Using G0W0@PBE as implemented in ABINIT, we computed the band gaps of 8 crystals that contain germanium. The table below summarizes these values. The calculations start from structures that had already been relaxed with PBE. The mean atomic mass in the table is not a calculated result, but follows directly from the chemical formula.

```json
[
  {"crystal": "TiGeO3", "structure": "P4mm", "band gap (eV)": 2.846, "mean atomic mass (u)": 33.70},
  {"crystal": "GeC", "structure": "zinc blende", "band gap (eV)": 2.318, "mean atomic mass (u)": 42.32},
  {"crystal": "CaGaGeH", "structure": "P3m1", "band gap (eV)": 0.843, "mean atomic mass (u)": 45.86},
  {"crystal": "GeSnO3", "structure": "Amm2", "band gap (eV)": 2.273, "mean atomic mass (u)": 47.87},
  {"crystal": "HfGeO4", "structure": "P-4m2", "band gap (eV)": 1.876, "mean atomic mass (u)": 52.52},
  {"crystal": "GePbCl4", "structure": "R-3m", "band gap (eV)": 4.204, "mean atomic mass (u)": 70.27},
  {"crystal": "CsGeI2Br", "structure": "Pmmm", "band gap (eV)": 2.514, "mean atomic mass (u)": 107.85},
  {"crystal": "CsGeI3", "structure": "R3m", "band gap (eV)": 1.630, "mean atomic mass (u)": 117.25}
]
```

Of all the entries, GePbCl4 reaches the largest band gap, 4.204 eV, whereas CaGaGeH shows the smallest, 0.843 eV. Sorting the crystals by mean atomic mass brings no visible order to their band gap.